Crystals that contain aluminium: calculated Poisson's ratio, elastic constant C13 and bulk modulus

We calculated the Poisson's ratio, elastic constant C13 and bulk modulus of 17 crystals that contain aluminium with SevenNet-l3i5, using SevenNet 0.13.0, and the results are collected in the following table.

| crystal | structure | Poisson's ratio | C13 (GPa) | bulk modulus (GPa) |
|---|---|---|---|---|
| Al3GaAg4O8 | R-3m | 0.349 | 75 | 152 |
| RbAlSiO4 | P6_3 | 0.237 | 33 | 62 |
| Ti3Al2Mo3C4 | P3m1 | 0.316 | 142 | 189 |
| La3TiAl2O9 | P4/mmm | 0.298 | 135 | 194 |
| Hf3Ta3Al6C10 | P-3m1 | 0.272 | 122 | 212 |
| Sr4Al3GaGe4 | P-6m2 | 0.273 | 23 | 43 |
| Y2ScAlO6 | R-3 | 0.291 | 53 | 141 |
| Al5Ni2 | P6_3/mmc | 0.353 | 98 | 114 |
| Al4Co15 | P4/mmm | 0.354 | 143 | 158 |
| ScAlO3 | R-3 | 0.297 | 110 | 192 |
| Sc3AlO6 | R3 | 0.296 | 108 | 178 |
| Zr3Al3PdIr2 | P-62m | 0.420 | 146 | 154 |
| AlCuIrRu | P4mm | 0.364 | 204 | 212 |
| TiAlPtW | P4mm | 0.359 | 176 | 198 |
| Sr2TaAlO6 | P4/mcc | 0.262 | 114 | 166 |
| Sc2TiAlO6 | P4/mmm | 0.314 | 114 | 193 |
| Al2Ni9Ge | P-3m1 | 0.329 | 125 | 197 |

The Poisson's ratio tends to be higher where the elastic constant C13 is higher, although the trend is not strict. Not all crystals follow this pattern. The elastic constant C13 is higher for Hf3Ta3Al6C10 (122 GPa) than for Al3GaAg4O8 (75 GPa), whereas the Poisson's ratio of Hf3Ta3Al6C10 (0.272) is lower than that of Al3GaAg4O8 (0.349).

The 8 crystals that contain oxygen have a mean Poisson's ratio of 0.293, compared with 0.338 for the remainder. The Poisson's ratio ranges from 0.237 for RbAlSiO4 to 0.420 for Zr3Al3PdIr2.